The table below lists the minimum direct gaps of 9 crystals that contain tellurium, which we calculate with evGW@r2SCAN in VASP 6.6.1. The crystal structures come from an earlier relaxation with PBEsol. The mean atomic mass in the table is not a result of the calculations but follows from the formula.

```json
[
  {"crystal": "AgBiTe2", "structure": "R3m", "minimum direct gap (eV)": 1.17, "mean atomic mass (u)": 143.0},
  {"crystal": "ZnCd3Te4", "structure": "P-43m", "minimum direct gap (eV)": 2.01, "mean atomic mass (u)": 114.1},
  {"crystal": "LiIn3Sb2Te2", "structure": "P-4m2", "minimum direct gap (eV)": 1.07, "mean atomic mass (u)": 106.3},
  {"crystal": "Mg2ZnPbTe4", "structure": "Cm", "minimum direct gap (eV)": 2.40, "mean atomic mass (u)": 103.9},
  {"crystal": "Mg2ZnHgTe4", "structure": "Cm", "minimum direct gap (eV)": 2.26, "mean atomic mass (u)": 103.1},
  {"crystal": "ZnCdTeSe", "structure": "P3m1", "minimum direct gap (eV)": 2.09, "mean atomic mass (u)": 96.1},
  {"crystal": "Mg2ZnCdTe4", "structure": "Cm", "minimum direct gap (eV)": 3.03, "mean atomic mass (u)": 92.1},
  {"crystal": "MgCdTeSe", "structure": "P3m1", "minimum direct gap (eV)": 2.53, "mean atomic mass (u)": 85.8},
  {"crystal": "BeCdTeSe", "structure": "P3m1", "minimum direct gap (eV)": 2.75, "mean atomic mass (u)": 82.0}
]
```

The table shows a general tendency for the mean atomic mass to decrease as the minimum direct gap increases, although not in every case. The tendency does not hold for Mg2ZnPbTe4 and ZnCdTeSe. With 2.40 eV against 2.09 eV, Mg2ZnPbTe4 has the larger minimum direct gap, yet its mean atomic mass is higher: 103.9 u against 96.1 u.